**Calculated elastic constant C13 and Young's modulus for crystals of two elements**

Scope: 16 crystals of two elements. Quantities: elastic constant C13 and Young's modulus. All were calculated with HSE06 in the unnamed code.

```
crystal  structure  C13 (GPa)  Young's modulus (GPa)
WB        I4_1/amd     245.56                  575.8
WGe2        I4/mmm      93.60                  397.5
FeSi2       P4/mmm     100.28                  366.1
RuO2        rutile     214.10                  329.5
CoMo2       I4/mcm     189.37                  326.2
V2Ga        I4/mmm     109.68                  259.4
Ta2Ni       I4/mcm     136.21                  255.4
RuGe2       I4/mcm     106.01                  222.9
Ta3In       P4/mmm     122.17                  220.9
Ti3N        P6_322     100.71                  219.3
ZnO       wurtzite     104.41                  127.0
RhPb     NiAs type      98.90                  110.9
In2Ni       P4/mmm      63.31                  104.6
Y2C           R-3m      25.05                   93.8
Gd2C          R-3m      17.18                   69.7
CdTe           R3m      25.69                   38.9
```

The trend is positive. Crystals whose Young's modulus is higher usually show a higher elastic constant C13. WGe2 and Ta3In do not fit. With 397.5 GPa against 220.9 GPa, WGe2 has the higher Young's modulus. Its elastic constant C13, 93.60 GPa, is nonetheless lower than that of Ta3In, 122.17 GPa.